A table of minimum direct gap, mean nearest-neighbour distance and energy above the bulk for sheets that contain tin

The minimum direct gap, mean nearest-neighbour distance and energy above the bulk of 18 sheets that contain tin fill the table below. None of these numbers is measured. SIESTA 5.4.2 computes them all with LDA.

```
crystal,form,minimum direct gap (eV),mean nearest-neighbour distance (Å),energy above the bulk (J/m²)
PtSnSe2S2,3 layers,0.92,2.465,0.27
HfSnO3,single layer,3.83,2.079,0.28
SnS2,3 layers,1.54,2.581,0.28
ZrSn3S8,single layer,1.11,2.558,0.29
GeSn2Se3S3,2 layers,0.44,2.559,0.30
PtSnS4,3 layers,0.77,2.415,0.30
TiSn2S6,2 layers,0.83,2.485,0.31
GeSnSe4,single layer,0.35,2.606,0.32
GeSnBi4Te8,single layer,1.01,3.028,0.34
SnBiSbTe4,2 layers,0.41,3.066,0.36
Pt2SnSe3S3,2 layers,0.99,2.440,0.37
MgSn3O4,single layer,2.79,2.096,0.43
ZnSn3O4,2 layers,1.74,2.098,0.44
SnPb2O3,single layer,2.35,2.238,0.44
Sn2SeS,2 layers,0.65,2.661,0.55
CdSn5O6,single layer,1.75,2.176,0.56
Sn3PbO4,2 layers,1.72,2.218,0.60
CdSn3O4,2 layers,0.96,2.181,0.61
```

The minimum direct gap ranges from 0.35 eV for GeSnSe4 up to 3.83 eV for HfSnO3. The table shows an opposing tendency: a larger minimum direct gap usually goes with a smaller mean nearest-neighbour distance. With a minimum direct gap of 1.54 eV, SnS2 outranks PtSnS4 at 0.77 eV. Its mean nearest-neighbour distance, however, comes out larger: 2.581 Å for SnS2 against 2.415 Å for PtSnS4. GeSnBi4Te8 and GeSn2Se3S3 break the pattern too. GeSnBi4Te8 has the larger minimum direct gap, 1.01 eV against 0.44 eV, yet its mean nearest-neighbour distance of 3.028 Å is larger than the 2.559 Å of GeSn2Se3S3. The mean minimum direct gap reaches 2.16 eV in the 7 crystals that contain oxygen and 0.82 eV in the remaining crystals.